Films that contain lead: calculated electron affinity, minimum direct gap and ionisation energy

Using VASP at the HSE06 level, we calculated the electron affinity, minimum direct gap and ionisation energy of 13 films that contain lead. The results are tabulated below. These calculations start from structures that had already been relaxed with PBEsol.

| crystal | crystal structure | film | electron affinity (eV) | minimum direct gap (eV) | ionisation energy (eV) |
|---|---|---|---|---|---|
| SnPbF4(001) | – | 8 Å, Sn at the surface | 2.140 | 5.186 | 7.1 |
| Sr2PbSe3(001) | – | 9 Å, Sr at the surface | 2.670 | 1.812 | 4.5 |
| Pb4Se3S(110) | P4/mmm | 6.0 Å | 2.776 | 1.896 | 4.7 |
| Pb2TeS(11-20) | R-3m | 4.4 Å | 3.094 | 2.208 | 5.2 |
| SrMg4PbC2O2(11-20) | – | 8 Å, Pb at the surface | 3.141 | 1.217 | 4.3 |
| SnPbSeS(11-20) | R3m | 4.2 Å | 3.172 | 2.040 | 5.1 |
| PbS(11-20) | NiAs type | 8.1 Å | 3.302 | 1.633 | 4.8 |
| PbSe(001) | rock salt | 12.3 Å | 3.332 | 1.354 | 4.7 |
| SnPb2Se3(11-20) | P-3m1 | 8.5 Å | 3.506 | 1.388 | 4.8 |
| PbTe(001) | – | 10 Å, Pb at the surface | 3.522 | 1.224 | 4.7 |
| Pb2TeSe(11-20) | R-3m | 8.9 Å | 3.601 | 1.460 | 5.0 |
| GePbSeS(100) | Pmn2_1 | 8.1 Å | 3.621 | 1.429 | 5.0 |
| Pb3TeSeS(100) | I4mm | 6.5 Å | 3.875 | 1.206 | 4.8 |

As a rule, though not in every case, the minimum direct gap is smaller where the electron affinity is larger. The tendency does not hold for Pb2TeSe(11-20) and SrMg4PbC2O2(11-20). The electron affinity is 3.601 eV for Pb2TeSe(11-20) and 3.141 eV for SrMg4PbC2O2(11-20), while the minimum direct gap is 1.460 eV and 1.217 eV respectively, so the minimum direct gap of Pb2TeSe(11-20) is larger. In terms of minimum direct gap, the extremes are SnPbF4(001) (5.186 eV) and Pb3TeSeS(100) (1.206 eV).